### The densities of states near the Fermi level of crystals of space group P6_3/mmc

Calculations with WC in SIESTA give the densities of states near the Fermi level of the 10 crystals of space group P6_3/mmc listed below. The crystal structures had been relaxed with PBEsol before these calculations. Unlike the other columns, the mean atomic mass comes from the chemical formula, not from the calculations.

| crystal | DOS within 0.2 eV of the Fermi level (states/eV per atom) | mean atomic mass (u) |
|---|---|---|
| Zr2HfC | 0.53 | 93 |
| Nb2AlC | 0.40 | 56 |
| Nb2InC | 0.44 | 78 |
| Ge | 0.43 | 73 |
| Nb2GaC | 0.43 | 67 |
| Zr2MoC | 0.97 | 73 |
| KPbAs | 0.56 | 107 |
| LiHg3 | 0.30 | 152 |
| Fe3Sn | 0.62 | 72 |
| HfNb2C | 0.99 | 94 |

HfNb2C has the highest density of states near the Fermi level in the table, 0.99 states/eV per atom, and LiHg3 has the lowest, at 0.30 states/eV per atom. No clear connection between the density of states near the Fermi level and the mean atomic mass appears among these crystals. In the series Nb2AlC 0.40 states/eV per atom, Nb2GaC 0.43 states/eV per atom, Nb2InC 0.44 states/eV per atom, only one element changes, moving down its group, and each step raises the density of states near the Fermi level.